## Computed basal-plane Drude plasma energy and basal-plane product of resistivity and mean free path of selected crystals of three elements

For this report I calculated the basal-plane Drude plasma energy and basal-plane product of resistivity and mean free path of 20 crystals of three elements, using r2SCAN in the unnamed plane-wave code, and the results are gathered in the table below. Before these calculations, the structures were relaxed using a different method, PBEsol. The mean atomic mass was not calculated but simply worked out from each formula.

```
crystal            mean atomic mass (u)  basal-plane Drude plasma energy (eV)  basal-plane product of resistivity and mean free path (×10⁻¹⁶ Ω m²)
Al4CuRh (I422)                     45.7                                 6.742                                                                 9.67
Ti2CuRu (P4mm)                     65.1                                 3.940                                                                10.70
TiAlCu (I4mm)                      46.1                                 3.630                                                                14.33
CdCuP (P6_3/mmc)                   69.0                                 4.502                                                                17.20
Sc2BC2 (I4/mmm)                    24.9                                 2.987                                                                20.82
Al4CuRu (I422)                     45.4                                 6.560                                                                 7.99
CdCuSi (P6_3/mmc)                  68.0                                 7.696                                                                 9.23
LaCuSi (P6_3/mmc)                  76.8                                 2.654                                                                33.44
Ta2NbRu3 (P4/mmm)                 126.3                                 4.888                                                                10.80
Ti2Ru3W (P4/mmm)                   97.1                                 5.290                                                                 9.41
TiPdSi (P4/nmm)                    60.8                                 5.878                                                                 7.57
TiAl2Ru3 (P-3m1)                   67.5                                 4.870                                                                10.36
CaSn2Sb2 (P-3m1)                  104.2                                 3.754                                                                18.13
BaNi2As2 (I4/mmm)                  80.9                                 5.205                                                                 8.93
TaNbRu2 (P4/mmm)                  119.0                                 5.876                                                                 8.15
CaCu2Sb2 (P-3m1)                   82.1                                 4.300                                                                18.33
MoSiC2 (P-4m2)                     37.0                                 5.686                                                                 7.47
TiMoN (I-4m2)                      52.6                                 3.043                                                                18.94
PdSiGe (P4/nmm)                    69.0                                 7.835                                                                 8.03
Pd2BC2 (I4/mmm)                    49.5                                 5.467                                                                10.29
```

Looking at the basal-plane Drude plasma energy, the two ends of the range are PdSiGe at 7.835 eV and LaCuSi at 2.654 eV. Crystals whose basal-plane Drude plasma energy is higher mostly turn out to have a smaller basal-plane product of resistivity and mean free path. One exception concerns CdCuSi and MoSiC2. The basal-plane Drude plasma energy is higher for CdCuSi (7.696 eV) than for MoSiC2 (5.686 eV), while the basal-plane product of resistivity and mean free path of CdCuSi, at 9.23 ×10⁻¹⁶ Ω m², is larger than that of MoSiC2, at 7.47 ×10⁻¹⁶ Ω m². A further exception is found with Al4CuRh and BaNi2As2. Here Al4CuRh has the higher basal-plane Drude plasma energy (6.742 eV against 5.205 eV), yet its basal-plane product of resistivity and mean free path is larger than that of BaNi2As2 (9.67 ×10⁻¹⁶ Ω m² against 8.93 ×10⁻¹⁶ Ω m²). The 3 crystals that contain palladium have a mean basal-plane Drude plasma energy of 6.393 eV, whereas the others have a mean of 4.801 eV.